We start from 13 crystals that contain aluminium. For each of them the table gives the density and formation energy, calculated at the RPBE+D3 level with GPAW.

```
crystal            density (g/cm³)  formation energy (eV/atom)
Li2LaAl (Heusler)              3.4                       −0.28
AlGaO3 (R3c)                   5.1                       −2.32
AlGaIn2O6 (R3)                 6.2                       −1.85
Al2GaInO6 (R3)                 5.5                       −2.22
AlGaSe3 (Cc)                   4.4                       −0.75
Al2PN (P3m1)                   2.7                       −0.65
AlGaPN (Pmc2_1)                3.8                       −0.54
Al2GaInSe6 (P1)                4.5                       −0.74
AlInO3 (R3c)                   6.0                       −2.15
AlInSe3 (Cc)                   4.6                       −0.73
AlP (zinc blende)              2.3                       −0.65
AlP (R-3m)                     2.3                       −0.37
AlInO3 (R32)                   5.8                       −2.11
```

Compare the density with the formation energy: where the first is higher, the second is usually lower. AlGaIn2O6 and AlGaO3 go against this. The density is higher for AlGaIn2O6 (6.2 g/cm³) than for AlGaO3 (5.1 g/cm³), whereas the formation energy of AlGaIn2O6, −1.85 eV/atom, is higher than that of AlGaO3, −2.32 eV/atom. A second exception is Li2LaAl compared with AlP (zinc blende): the density of Li2LaAl is higher (3.4 g/cm³ against 2.3 g/cm³), yet its formation energy is higher (−0.28 eV/atom against −0.65 eV/atom). Split the table into the 4 crystals that contain phosphorus and the rest. The mean density is 2.8 g/cm³ in the first group and 5.1 g/cm³ in the second.